Below are 8 point defects in crystals that contain selenium with their gap between filled and empty levels and defect formation energy, all computed with r2SCAN using GPAW.

| crystal | crystal structure | defect | gap between filled and empty levels (eV) | defect formation energy (eV) |
|---|---|---|---|---|
| Pb2TeSe | P4mm | Pb vacancy (next to 4 Se and 2 Te), cell of 31 atoms | 0.000 | 2.391 |
| ZnHgSeS | R3m | Zn vacancy, cell of 27 atoms | 0.000 | 2.869 |
| KPt2Se3 | R-3m | Se vacancy, cell of 23 atoms | 0.142 | 2.854 |
| ZrSnSe2S2 | Cm | Sn-on-Zr antisite (site 2 of 2), cell of 24 atoms | 0.408 | 3.611 |
| Ge4Te3Se | Cm | Se-on-Te antisite (site 1 of 2), cell of 24 atoms | 0.481 | -0.172 |
| MgCdHgSe3 | P3m1 | Hg-on-Mg antisite, cell of 24 atoms | 0.584 | 2.396 |
| Zn2Cd3TeSe4 | Imm2 | Cd vacancy (next to 2 Se and 2 Te), cell of 29 atoms | 0.951 | 2.436 |
| Cd4HgTe3Se2 | Imm2 | Se vacancy (site 2 of 2), cell of 29 atoms | 1.073 | 2.927 |

A plot of gap between filled and empty levels against defect formation energy for these crystals would show scatter rather than a trend. For the Pb vacancy in Pb2TeSe, the defect formation energy is 2.391 eV and the gap between filled and empty levels is 0.000 eV. For the Cd vacancy in Zn2Cd3TeSe4, they are 2.436 eV and 0.951 eV. The defect formation energies nearly agree, while the gaps between filled and empty levels do not. Averaged over the 3 crystals that contain cadmium, the gap between filled and empty levels is 0.869 eV, against 0.206 eV for the rest.